**Films with (110) faces: work function and density of states near the Fermi level**

The numbers in this table are calculated, not measured: work function and density of states near the Fermi level for 11 films with (110) faces, from PBEsol runs in Quantum ESPRESSO.

| crystal | crystal structure | film | work function (eV) | DOS within 0.2 eV of the Fermi level (states/eV per atom) |
|---|---|---|---|---|
| YBi(110) | rock salt | 8.8 Å | 3.857 | 0.3 |
| ScInCu2(110) | Heusler | 11.2 Å | 4.109 | 0.5 |
| TiWSi4(110) | F222 | 8.1 Å | 4.365 | 0.5 |
| NbWO2(110) | – | 8 Å, W at the surface | 4.504 | 0.5 |
| AlCu2Ag2(110) | I4mm | 8.4 Å | 4.642 | 0.4 |
| NiRuSi2(110) | – | 8 Å, Ru at the surface | 4.787 | 0.6 |
| Ta2In3(110) | – | 13 Å, Ta at the surface | 4.827 | 1.7 |
| CoSi2(110) | – | 11 Å, Si at the surface | 4.941 | 0.5 |
| FeCo(110) | CsCl type | 11.9 Å | 5.018 | 0.6 |
| AgW4(110) | I4/mmm | 6.8 Å | 5.037 | 1.0 |
| In3W2(110) | – | 13 Å, W at the surface | 5.197 | 1.1 |

There is a general tendency for a higher density of states near the Fermi level to come with a larger work function. Not every pair follows it. For ScInCu2(110) the density of states near the Fermi level is 0.5 states/eV per atom and for AlCu2Ag2(110) it is 0.4 states/eV per atom, but the work function of ScInCu2(110) (4.109 eV) is smaller than that of AlCu2Ag2(110) (4.642 eV). The density of states near the Fermi level of Ta2In3(110) is highest in the table at 1.7 states/eV per atom, while that of YBi(110) is lowest at 0.3 states/eV per atom.